For 13 crystals that contain tin, we calculate the band gaps with PBE0@PBE, running the calculations in GPAW 26.7.0, and collect the results in the table below. The atomic positions and cell shapes are relaxed beforehand with PBEsol. Unlike the other columns, the mean atomic mass needs no calculation beyond the formula itself.

| crystal | structure | mean atomic mass (u) | band gap (eV) |
|---|---|---|---|
| Cs2SnPbBr6 | P4/m | 107 | 2.303 |
| Li8SnO6 | R-3 | 18 | 6.549 |
| Si2SnO6 | C222 | 30 | 5.919 |
| Sn3N4 | P6_3/m | 59 | 1.972 |
| Si3Sn2 | Cm | 64 | 1.440 |
| BaSnO3 | cubic perovskite | 61 | 3.308 |
| Ga2SnO4 | Ama2 | 46 | 4.790 |
| Ge3Sn3N8 | R3 | 49 | 2.495 |
| GeSn3O8 | P2/m | 46 | 3.409 |
| Sn2P2O7 | P2_1/c | 37 | 4.959 |
| Si2SnPbS6 | R3 | 57 | 2.342 |
| HfGeSn2O8 | Pmmm | 51 | 3.757 |
| Ba2SnO4 | I4/mmm | 65 | 5.130 |

Li8SnO6 has the largest band gap in the table, 6.549 eV, while Si3Sn2 has the smallest, 1.440 eV. Where the mean atomic mass is higher, the band gap tends to be smaller. With a mean atomic mass of 65 u, Ba2SnO4 outranks Ge3Sn3N8 at 49 u. Its band gap, however, comes out larger: 5.130 eV for Ba2SnO4 against 2.495 eV for Ge3Sn3N8. These calculations do not show whether all of these crystals can actually be made, and some of them exist only on paper.